In this exercise we work with 12 crystals of four elements, whose maximum atomic spin moments were computed at the RPBE level in GPAW 26.7.0. Before these calculations, all structures were relaxed with a different method, PBE. Only the mean atomic mass was obtained without calculation, simply from the formula.

```
crystal      structure  mean atomic mass (u)  max. spin moment of an atom (μB)
Na4Li2MnCl8     I4/mmm                  29.6                             4.370
CaMnI2F2          R-3m                  64.5                             4.361
MnCu2SnSe4       I-42m                  77.1                             4.058
Ba2NbFeO6       P4/mmm                  51.9                             3.490
TiMn2Co4Sb      P4/mmm                  64.4                             3.404
Co2Ni2CuPd        P3m1                  67.5                             1.871
Sr2TiCrO6       P4/mmm                  37.1                             1.829
Sr2RuSnO6         C2/m                  49.1                             1.407
Ba2TaRuO6       P4/mmm                  65.3                             0.759
Ce2AlCo2As        P4mm                  83.3                             0.654
TaOsSb2O8          I-4                  61.9                             0.411
LiTi4TlO8        F-43m                  37.9                             0.212
```

If the crystals are sorted by mean atomic mass, the maximum atomic spin moment column does not follow in any clear way. Among the crystals, 4 contain manganese. Their mean maximum atomic spin moment is 4.048 μB, while that of the others is 1.329 μB. Similar mean atomic mass does not guarantee similar maximum atomic spin moment, as CaMnI2F2 (64.5 u, 4.361 μB) and Ba2TaRuO6 (65.3 u, 0.759 μB) show. At the top of the range stands Na4Li2MnCl8, with a maximum atomic spin moment of 4.370 μB. At the bottom stands LiTi4TlO8, with 0.212 μB.